Using SevenNet-l3i5 within SevenNet 0.13.0, we calculated the density, elastic constant C11 and Poisson's ratio of 8 crystals that contain oxygen. The results are collected in the table. The present calculations do not address whether each of these crystals can be prepared, and certain of them are purely hypothetical.

| crystal | structure | density (g/cm³) | C11 (GPa) | Poisson's ratio |
|---|---|---|---|---|
| ThSO | P4/nmm | 8.65 | 217 | 0.31 |
| ZrSnPb2O6 | P4/mmm | 8.27 | 247 | 0.29 |
| La2HfPbO6 | R-3 | 7.56 | 184 | 0.31 |
| Gd2TiAlO6 | P4/mmm | 7.21 | 316 | 0.31 |
| CaZnSn2O6 | R3 | 5.64 | 233 | 0.33 |
| CeNO4 | I4_1/amd | 5.04 | 192 | 0.38 |
| SrGa2Ge2O8 | P-3 | 4.06 | 136 | 0.33 |
| CsLiMoO4 | F-43m | 3.16 | 39 | 0.35 |

The highest Poisson's ratio in the table, 0.38, belongs to CeNO4, and the lowest, 0.29, to ZrSnPb2O6. With some exceptions, the crystals with a higher density show a lower Poisson's ratio. This tendency is not without exceptions. Although ThSO has the higher density (8.65 g/cm³ against 8.27 g/cm³ for ZrSnPb2O6), its Poisson's ratio of 0.31 is higher than that of ZrSnPb2O6, 0.29.